**Values of density and volume per atom across crystals of space group I4/mmm that contain gold**

The table lists the density and volume per atom of 9 crystals of space group I4/mmm that contain gold, calculated with PET-MAD-S 1.6 in UPET 0.3.1. Unlike the other columns, the mean atomic mass comes directly from the formula, not from the calculations.

```
crystal   mean atomic mass (u)  density (g/cm³)  volume per atom (Å³)
Li3AuI4                     91            5.476                 27.49
Li3AuBr4                    67            5.040                 22.13
CaAu2Si2                    98            8.581                 18.97
Li3AuCl4                    45            3.942                 18.94
CuAuSn                     126           11.548                 18.18
Au2Pd                      167           16.461                 16.82
Cu2Au                      108           13.284                 13.50
Cu3Au                       97           12.244                 13.14
Li3AuF4                     37            5.320                 11.46
```

At the extremes of density lie Au2Pd, with 16.461 g/cm³, and Li3AuCl4, with 3.942 g/cm³. A higher mean atomic mass mostly goes with a higher density.

Compared with Li3AuF4, Li3AuBr4 has a higher mean atomic mass, 67 u against 37 u, and nevertheless a lower density, 5.040 g/cm³ against 5.320 g/cm³. Comparing Li3AuBr4 with Li3AuF4, the former has the heavier atoms yet the lower density. The difference in volume per atom, 22.13 Å³ versus 11.46 Å³, explains this. Averaged over the 4 crystals that contain lithium, the density is 4.944 g/cm³. The remaining crystals average 12.424 g/cm³.